Table of densities of states near the Fermi level: crystals of three elements

Below are the densities of states near the Fermi level of 10 crystals of three elements, as calculated using revPBE in FLEUR MaX-R8.1. The crystal structures were relaxed beforehand with PBEsol. The mean atomic mass is not a calculated result: it follows directly from the chemical formula.

| crystal | mean atomic mass (u) | DOS within 0.2 eV of the Fermi level (states/eV per atom) |
|---|---|---|
| Ti2AlN (P6_3/mmc) | 34 | 0.465 |
| VRuO4 (Cmmm) | 36 | 0.568 |
| Al3CoCu (I4mm) | 41 | 0.384 |
| Sc3InN (Pm-3m) | 53 | 0.470 |
| ZrMoN2 (P4/mmm) | 54 | 0.630 |
| Nb2AsC (P6_3/mmc) | 68 | 0.360 |
| InAgSi (I4mm) | 84 | 0.407 |
| ZrHfC (R3m) | 94 | 0.504 |
| TaW2N3 (Amm2) | 98 | 0.446 |
| TiTaIr4 (F-43m) | 166 | 1.296 |

No clear trend links mean atomic mass with density of states near the Fermi level across these crystals. Of the crystals listed, TiTaIr4 has the highest density of states near the Fermi level (1.296 states/eV per atom) and Nb2AsC the lowest (0.360 states/eV per atom).